Films with (11-20) faces compared by electron affinity, ionisation energy and band gap

The table collects PBEsol results from VASP 6.6.1 for the electron affinity, ionisation energy and band gap of 6 films with (11-20) faces. Before these calculations, the crystal structures are relaxed with PBE.

| crystal | crystal structure | film | electron affinity (eV) | ionisation energy (eV) | band gap (eV) |
|---|---|---|---|---|---|
| Si3Ge(11-20) | R3m | 7.8 Å, H-capped | 3.6 | 4.669 | 1.1 |
| SiGe(11-20) | R-3m | 6.0 Å, H-capped | 3.4 | 4.728 | 1.3 |
| B2SbAs(11-20) | P3m1 | 7.1 Å | 4.3 | 5.008 | 0.7 |
| LiGaSe2(11-20) | – | 8 Å, Se at the surface | 4.5 | 5.768 | 1.3 |
| BN(11-20) | wurtzite | 12.8 Å | 2.8 | 6.748 | 4.0 |
| LuF3(11-20) | P-3m1 | 5.8 Å | 1.8 | 8.286 | 6.5 |

The band gap mostly increases along with the ionisation energy: a higher ionisation energy usually comes with a larger band gap. The tendency does not hold for B2SbAs(11-20) and Si3Ge(11-20). With an ionisation energy of 5.008 eV, B2SbAs(11-20) exceeds Si3Ge(11-20) (4.669 eV) in this respect, but its band gap of 0.7 eV is smaller than that of Si3Ge(11-20), which is 1.1 eV. LuF3(11-20) has the largest band gap in the table (6.5 eV), and B2SbAs(11-20) has the smallest band gap (0.7 eV).